The table lists the net spin moment per atom and volume per atom of 12 crystals of space group P3m1, calculated with PBEsol in GPAW 26.7.0.

| crystal | net moment per atom (μB) | volume per atom (Å³) |
|---|---|---|
| MgZn2CuO4 | 0.05 | 11.705 |
| VSi3C4 | 0.06 | 10.615 |
| Cu2PtRh | 0.10 | 13.172 |
| CoNiSn | 0.19 | 13.292 |
| CoCuAgBi | 0.25 | 17.457 |
| AlCoCu | 0.34 | 12.027 |
| Ti2NbVCr2N6 | 0.35 | 9.122 |
| CrPb2TeSe2 | 0.53 | 25.430 |
| Fe6Si3SnPb2 | 0.58 | 15.099 |
| CoAg | 0.83 | 13.706 |
| MnCdS2 | 1.25 | 22.884 |
| MnZnSe2 | 1.25 | 23.489 |

As a tendency, a larger net spin moment per atom goes with a larger volume per atom. Ti2NbVCr2N6 and Cu2PtRh run against this: Ti2NbVCr2N6 has the larger net spin moment per atom (0.35 μB against 0.10 μB), yet its volume per atom is smaller, 9.122 Å³ against 13.172 Å³. Splitting the table, the 4 crystals that contain copper give a mean net spin moment per atom of 0.18 μB, and the rest give 0.63 μB.